The maximum atomic spin moment and gap between filled and empty levels of point defects in crystals that contain potassium

The table lists 8 point defects in crystals that contain potassium. For each one it gives the maximum atomic spin moment and gap between filled and empty levels. All values were calculated with PBE0 in VASP 6.6.1. A separate method, PBEsol, was used earlier to relax the crystal structures.

```
crystal  crystal structure                                                               defect  max. spin moment of an atom (μB)  gap between filled and empty levels (eV)
KNa4Cl5               Immm                           Na vacancy (site 1 of 2), cell of 29 atoms                             0.129                                       0.0
K2NaCl3              P-3m1                   8.33% Se, +1.5% biaxial strain in the (0001) plane                             0.537                                       0.0
KTaO3     cubic perovskite                                           As-doped, cell of 40 atoms                             0.420                                       0.0
K2MgH4              I4/mmm                     12.5% O, +3.6% biaxial strain in the (001) plane                             0.133                                       0.0
KLaO2                 R-3m                                           Ba-doped, cell of 28 atoms                             0.127                                       0.0
K4ZnAs2               R-3m                                           Al-doped, cell of 28 atoms                             0.022                                       0.2
K4ZnP2                R-3m  P vacancy, +1% biaxial strain in the (0001) plane, cell of 27 atoms                             0.063                                       1.1
KCl                   Immm     S-doped, −1% biaxial strain in the (110) plane, cell of 32 atoms                             0.512                                       2.8
```

The maximum atomic spin moment ranges from 0.022 μB for Al-doped K4ZnAs2 up to 0.537 μB for K2NaCl3 with 8.33% Se. There is no obvious pattern between the maximum atomic spin moment and the gap between filled and empty levels in these data. On average, the maximum atomic spin moment is 0.393 μB for the 3 crystals that contain chlorine, and 0.153 μB for the others.